Listed below are surface energy and mean nearest-neighbour distance for 9 films with (11-20) faces. None of the values is measured, since all come from SevenNet-l3i5 calculations in SevenNet 0.13.0.

| crystal | crystal structure | film | surface energy (J/m²) | mean nearest-neighbour distance (Å) |
|---|---|---|---|---|
| HgZnTe2(11-20) | P3m1 | 4.5 Å | 0.07 | 2.654 |
| AlGaAsN(11-20) | P3m1 | 7.1 Å | 0.14 | 2.004 |
| CrCuSe2(11-20) | R3m | 3.7 Å | 0.39 | 2.389 |
| CoSe(11-20) | NiAs type | 8.9 Å | 0.40 | 2.354 |
| MgSnAs2(11-20) | R3m | 8.7 Å | 0.40 | 2.588 |
| InAs(11-20) | wurtzite | 8.7 Å | 0.41 | 2.664 |
| Al2AsP(11-20) | R3m | 17.7 Å | 0.75 | 2.390 |
| HfWN2(11-20) | P-6m2 | 5.9 Å | 1.45 | 2.057 |
| CrNi3(11-20) | P-6m2 | 6.2 Å | 2.66 | 2.439 |

The table shows no clear relation between the mean nearest-neighbour distance and the surface energy. Across the table, the surface energy is highest for CrNi3(11-20) and lowest for HgZnTe2(11-20). The two values are 2.66 J/m² and 0.07 J/m².